# Young's modulus, elastic constant C12, longitudinal speed of sound and Poisson's ratio of crystals of two elements

This section treats 10 crystals of two elements. The table gives their Young's modulus, elastic constant C12, longitudinal speed of sound and Poisson's ratio, each computed with Tersoff in LAMMPS.

| crystal | Young's modulus (GPa) | C12 (GPa) | longitudinal speed of sound (km/s) | Poisson's ratio |
|---|---|---|---|---|
| Si7Ge3 (R3m) | 135 | 55 | 7.001 | 0.252 |
| SiGe9 (I-4m2) | 139 | 26 | 5.529 | 0.202 |
| GaAs (zinc blende) | 99 | 48 | 4.848 | 0.277 |
| SiC (P6_3mc) | 430 | 123 | 12.059 | 0.180 |
| SiGe (zinc blende) | 140 | 58 | 6.424 | 0.230 |
| Si11Ge3 (R3m) | 134 | 58 | 7.335 | 0.259 |
| ZnO (wurtzite) | 129 | 116 | 6.041 | 0.353 |
| SiGe (P-6m2) | 137 | 54 | 6.384 | 0.235 |
| SiC (R3m) | 430 | 123 | 12.053 | 0.181 |
| SiGe (wurtzite) | 140 | 52 | 6.425 | 0.230 |

The 6 crystals that contain germanium have a mean elastic constant C12 of 50 GPa, the others one of 102 GPa. The table shows a general tendency for the elastic constant C12 to rise as the longitudinal speed of sound rises. Compare Si7Ge3 with ZnO. The longitudinal speed of sound of Si7Ge3 is higher (7.001 km/s against 6.041 km/s), while its elastic constant C12 is lower (55 GPa against 116 GPa).